For 10 crystals of space group Cmmm we have calculated the density of states near the Fermi level, degree of spin polarisation near the Fermi level and maximum atomic spin moment with revTPSS, using VASP 6.6.1, and the results are collected in the following table. Before these calculations were made, the crystal structures had been relaxed with a different method, PBEsol. Unlike the other columns, the mean atomic mass is not calculated but simply read off from the formula.

| crystal | mean atomic mass (u) | DOS within 0.2 eV of the Fermi level (states/eV per atom) | degree of spin polarisation (%) | max. spin moment of an atom (μB) |
|---|---|---|---|---|
| MgCuF4 | 27 | 0.50 | 100 | 0.77 |
| Ni3Pd | 71 | 1.44 | 78 | 0.76 |
| InCo2Ni | 73 | 1.31 | 72 | 1.28 |
| Co2NiPd | 71 | 0.91 | 70 | 1.81 |
| FeNi3 | 58 | 0.95 | 68 | 2.73 |
| Co2NiCu | 60 | 0.98 | 68 | 1.69 |
| Ni3Pt | 93 | 1.35 | 67 | 0.78 |
| Co2NiPt | 93 | 0.92 | 66 | 1.76 |
| FeCo3 | 58 | 0.88 | 65 | 2.50 |
| CoAg | 83 | 0.75 | 63 | 1.82 |

On the whole, crystals with a larger maximum atomic spin moment tend to have a lower degree of spin polarisation near the Fermi level, although the trend is not without exceptions. The tendency does not hold for Co2NiPd and Ni3Pt. With a larger maximum atomic spin moment (1.81 μB against 0.78 μB), Co2NiPd still has a higher degree of spin polarisation near the Fermi level (70 % against 67 %). A similar maximum atomic spin moment does not guarantee a similar degree of spin polarisation near the Fermi level. For MgCuF4 and Ni3Pd the maximum atomic spin moment is 0.77 μB and 0.76 μB, but the degree of spin polarisation near the Fermi level is 100 % and 78 %.